Calculated with PBEsol+D3(BJ) in GPAW, the band gap, bulk modulus and volume per atom of 7 crystals that contain arsenic are collected in the table below.

\begin{tabular}{lrrr}
\hline
crystal & band gap (eV) & bulk modulus (GPa) & volume per atom (Å³) \\
\hline
B12AsP (R3m) & 2.49 & 203.8 & 8.8 \\
B2SbAs (P-4m2) & 0.72 & 126.8 & 15.2 \\
Al3AsP2 (P3m1) & 1.17 & 86.0 & 20.8 \\
Al2AsP (Pmn2\_1) & 1.19 & 83.8 & 21.2 \\
AlAs (wurtzite) & 1.63 & 76.9 & 22.3 \\
InAs (wurtzite) & 0.00 & 61.8 & 27.2 \\
CsSnAs (P6\_3mc) & 0.39 & 31.0 & 33.1 \\
\hline
\end{tabular}

If the table is ordered by rising volume per atom, it is ordered by falling bulk modulus. Of the entries, 3 contain phosphorus, and their mean volume per atom is 16.9 Å³, compared with 24.4 Å³ for the remaining crystals.